The table gives mean nearest-neighbour distance and surface energy for 12 films that contain copper, calculated with r2SCAN in GPAW.

```
crystal          crystal structure    film  mean nearest-neighbour distance (Å)  surface energy (J/m²)
Al4CuRu(11-20)                R-3m   8.1 Å                                 2.46                   1.46
AlCuRu(110)           half-Heusler   4.0 Å                                 2.43                   1.38
Cu2Pt(100)                  I4/mmm   5.5 Å                                 2.51                   1.82
TlCuSe2(110)                 I-42d   8.3 Å                                 2.43                   0.35
Cu2HgI4(101)                 I-42m   5.4 Å                                 2.57                   0.11
CuGeAsSe(11-20)                R3m   7.9 Å                                 2.37                   0.55
GaCuS2(110)                  I-42d   7.5 Å                                 2.24                   0.56
CuAg(001)                   P4/nmm   7.2 Å                                 2.59                   1.00
TiCu2(001)                    Cmcm  10.9 Å                                 2.55                   1.77
Cu3Au(111)              Cu3Au type   8.6 Å                                 2.59                   1.25
BaCu2As2(101)               I4/mmm   3.9 Å                                 2.54                   0.65
Cu2Sn3(0001)              P6_3/mmc  12.6 Å                                 2.64                   0.66
```

No clear link between mean nearest-neighbour distance and surface energy appears here. For TiCu2(001) and BaCu2As2(101) the mean nearest-neighbour distances are nearly equal, 2.55 Å and 2.54 Å, while the surface energies differ clearly, 1.77 J/m² and 0.65 J/m².